### Computed density and volume per atom for a set of crystals that contain boron

We report the density and volume per atom of 14 crystals that contain boron. Every value results from a calculation with PBEsol in VASP.

| crystal | structure | density (g/cm³) | volume per atom (Å³) |
|---|---|---|---|
| CaBeBC | P3m1 | 2.5 | 11.9 |
| BPO4 | I-4 | 2.8 | 10.6 |
| YB | rock salt | 4.5 | 18.5 |
| TiB2 | P6/mmm | 4.6 | 8.4 |
| LaB6 | Pm-3m | 4.8 | 10.1 |
| Ti3B | Fm-3m | 4.9 | 13.0 |
| GaBAs2 | R3m | 5.3 | 18.2 |
| Al6InTlB2BiN9 | P1 | 5.9 | 11.7 |
| AgB2 | P6/mmm | 7.0 | 10.3 |
| BBi | zinc blende | 9.0 | 20.3 |
| BBi | NiAs type | 10.0 | 18.2 |
| WB2 | P6/mmm | 13.1 | 8.7 |
| LaIr3B2 | P6/mmm | 14.9 | 13.7 |
| Pt2B | P6_3/mmc | 17.7 | 12.6 |

- The highest density belongs to Pt2B (17.7 g/cm³) and the lowest density to CaBeBC (2.5 g/cm³).
- No systematic connection between volume per atom and density appears in these data.
- Density equals the mean atomic mass divided by the volume per atom. With the mass in u and the volume in Å³, multiplying by 1.6605 gives the density in g/cm³.